Minimum direct gap and formation energy of crystals of space group C2/m

We calculated the minimum direct gap and formation energy of 17 crystals of space group C2/m with PBEsol, using GPAW, and list them in the table. The mean atomic mass in the table is not a result of the calculations but follows directly from the formula.

```
crystal     mean atomic mass (u)  minimum direct gap (eV)  formation energy (eV/atom)
InPOF5                        32                      3.0                       -2.32
Sc2O3                         28                      3.9                       -3.57
Ti3Pb2O8                      53                      1.7                       -2.52
NaTlSb2Se4                    98                      0.6                       -0.48
Si3Sn2                        64                      0.2                        0.10
Al4SiO8                       20                      4.5                       -2.95
K4AlAgSn2                     66                      0.5                       -0.15
BaHfAg2O4                     74                      2.3                       -1.98
RbK5Br6                       63                      4.3                       -1.86
ZrHf4O10                      64                      3.6                       -3.51
Mg2As2O7                      28                      3.2                       -1.87
ZrSi2GeO8                     29                      3.0                       -2.54
Zr2HfTiO8                     45                      2.5                       -3.37
HfSn3O8                       55                      1.9                       -2.18
Pb2TeSe                      155                      0.3                       -0.43
Ba2LaSbO6                     63                      4.0                       -2.68
Mg3CdO4                       31                      2.7                       -2.29
```

The minimum direct gap ranges from 0.2 eV for Si3Sn2 up to 4.5 eV for Al4SiO8. Crystals with a higher formation energy tend to have a smaller minimum direct gap.

RbK5Br6 and Zr2HfTiO8 provide a counterexample. The formation energy of RbK5Br6 is higher (-1.86 eV/atom against -3.37 eV/atom), but the minimum direct gap of RbK5Br6 is larger (4.3 eV against 2.5 eV). The comparison of Mg2As2O7 and Ti3Pb2O8 gives one more exception, because Mg2As2O7 has the higher formation energy (-1.87 eV/atom against -2.52 eV/atom) and still a minimum direct gap that is larger, namely 3.2 eV for Mg2As2O7 compared with 1.7 eV for Ti3Pb2O8. Averaged over the 3 crystals that contain tin, the minimum direct gap comes to 0.9 eV. For the remaining crystals the mean is 2.8 eV.